## Results for point defects in crystals that contain zinc: outward shift of the neighbours and maximum shift of a host atom

For 9 point defects in crystals that contain zinc, the outward shift of the neighbours and maximum shift of a host atom were calculated with LAMMPS at the Stillinger-Weber level. The results are given in the table.

```
crystal,crystal structure,defect,mean outward shift of neighbours (Å),max. shift of a host atom (Å)
Zn3Te2Se,I-4m2,"Te-on-Se antisite, cell of 30 atoms",0.132,0.132
Zn3CdHg3Te7,R3m,"Hg-on-Zn antisite (site 3 of 3), cell of 42 atoms",0.116,0.134
Zn2Cd2Te3Se,Pmm2,"Zn vacancy, cell of 31 atoms",-0.251,0.414
ZnCd2HgTe4,P3m1,"Cd-on-Zn antisite, cell of 32 atoms",0.112,0.154
ZnCdHgTe3,P3m1,"Hg-on-Zn antisite, cell of 24 atoms",0.105,0.132
Zn2TeSe,P3m1,"Zn vacancy (next to 3 Se and 1 Te), cell of 35 atoms",0.079,0.126
Zn3CdS4,P3m1,"Cd-on-Zn antisite (site 1 of 3), cell of 32 atoms",0.120,0.137
Zn2Cd2SeS3,Pm,"S vacancy (site 1 of 3), cell of 31 atoms",-0.065,0.100
ZnCdSeS,Pmm2,"Se-on-S antisite, +0.75% biaxial strain in the (100) plane, cell of 32 atoms",0.065,0.078
```

No systematic dependence of the maximum shift of a host atom on the outward shift of the neighbours can be discerned from these data. The extremes of the maximum shift of a host atom are given by the Zn vacancy in Zn2Cd2Te3Se with 0.414 Å at the upper end and by the Se-on-S antisite in ZnCdSeS with 0.078 Å at the lower end.